**Refractive index and density of crystals that contain titanium**

For 7 crystals that contain titanium, refractive index and density were calculated with LDA in VASP 6.6.1 and are tabulated below.

```
crystal,structure,long-wavelength refractive index,density (g/cm³)
CaTiO3,I4/mcm,2.5,4.192
Ba2ZrTiO6,P4mm,2.4,6.312
TiO2,P4_2/nmc,2.9,4.734
TiO2,rutile,2.8,4.375
ZrTi3O8,P2/m,2.7,4.697
BaTiO3,Amm2,2.5,6.225
TiO2,P3_121,1.9,2.293
```

No clear trend links the density to the refractive index for these crystals. LDA usually gives volumes slightly smaller than measured, and so densities slightly too high.